Using VASP, G0W0@PBE calculations were carried out for 7 crystals with the rock-salt structure that contain bromine. The table holds their calculated minimum direct gaps. The calculations used structures relaxed beforehand with PBEsol. The mean atomic masses were derived from the formulas alone.

| crystal | minimum direct gap (eV) | mean atomic mass (u) |
|---|---|---|
| TlBr | 3.087 | 142.1 |
| CsBr | 6.895 | 106.4 |
| AgBr | 3.901 | 93.9 |
| RbBr | 6.947 | 82.7 |
| KBr | 7.090 | 59.5 |
| NaBr | 6.755 | 51.4 |
| LiBr | 7.373 | 43.4 |

Where the minimum direct gap was larger, the mean atomic mass was usually lower. RbBr (minimum direct gap 6.947 eV, mean atomic mass 82.7 u) and NaBr (minimum direct gap 6.755 eV, mean atomic mass 51.4 u) did not fit: the crystal with the larger minimum direct gap had the higher mean atomic mass. Down one group of the periodic table, the minimum direct gap changed without a steady trend: LiBr 7.373 eV, NaBr 6.755 eV, KBr 7.090 eV, RbBr 6.947 eV, CsBr 6.895 eV. Across the table, the minimum direct gap ranged from 3.087 eV for TlBr to 7.373 eV for LiBr.